A comparison of volume per atom, density and band gap across crystals that contain silver

For 8 crystals that contain silver, the volume per atom, density and band gap were calculated with HSE06 using the unnamed code, and the results are gathered in the following table.

```
crystal	volume per atom (Å³)	density (g/cm³)	band gap (eV)
Ag3Pt (I4/mmm)	16.87	12.76	0.0
Al8AgAu4Pt3 (P1)	16.57	10.63	0.0
Al8Ag3Au4Pt (P1)	16.89	9.36	0.0
Zr4Ti4Ag3Au (I4mm)	19.09	7.81	0.0
SrCuAgGe2 (I-4m2)	20.30	6.61	0.0
AlAg (P-6m2)	17.00	6.59	0.0
AgGaS2 (I-42d)	21.77	4.61	2.2
CaMgGaAgSe4 (I-4)	27.88	4.15	2.4
```

On the whole, crystals with a larger volume per atom tend to have a lower density, although the tendency is not without exceptions. An exception can be seen in Ag3Pt compared with Al8AgAu4Pt3, since Ag3Pt has a larger volume per atom (16.87 Å³ as opposed to 16.57 Å³) but a higher density (12.76 g/cm³ as opposed to 10.63 g/cm³).

The mean atomic mass of Ag3Pt, 129.67 u, exceeds that of Al8AgAu4Pt3, 106.05 u, by enough to make Ag3Pt the denser crystal, even though its volume per atom is larger. Although the volume per atom of Ag3Pt (16.87 Å³) is almost identical to that of AlAg (17.00 Å³), the two differ markedly in density, with 12.76 g/cm³ against 6.59 g/cm³. The largest volume per atom in the table is found for CaMgGaAgSe4, namely 27.88 Å³, and the smallest for Al8AgAu4Pt3, namely 16.57 Å³.